## Table of electron affinity and surface energy for films with (100) faces that contain chlorine

The table below gives the electron affinity and surface energy of 9 films with (100) faces that contain chlorine, as calculated with r2SCAN in VASP 6.6.1.

```
crystal        crystal structure    film  electron affinity (eV)  surface energy (J/m²)
CsCrCl3(100)                C2/m  18.6 Å                     2.8                    0.1
InCl(100)                   Cmcm   8.6 Å                     3.3                    0.2
SrCl2(100)                  Pnnm   6.6 Å                     1.9                    0.3
K5Br2Cl3(100)               C2/m  19.9 Å                     2.1                    0.4
YClO(100)                 P4/nmm   3.9 Å                     1.9                    0.4
BaClF(100)                P4/nmm  10.9 Å                     0.7                    0.5
ZrBN2Cl(100)               I-4m2   5.9 Å                     4.1                    0.8
LaClO(100)                P4/nmm  12.4 Å                     1.3                    0.8
SrBiClO2(100)               Cmcm   5.7 Å                     3.5                    0.8
```

The electron affinity and the surface energy do not appear to be related in any systematic way here.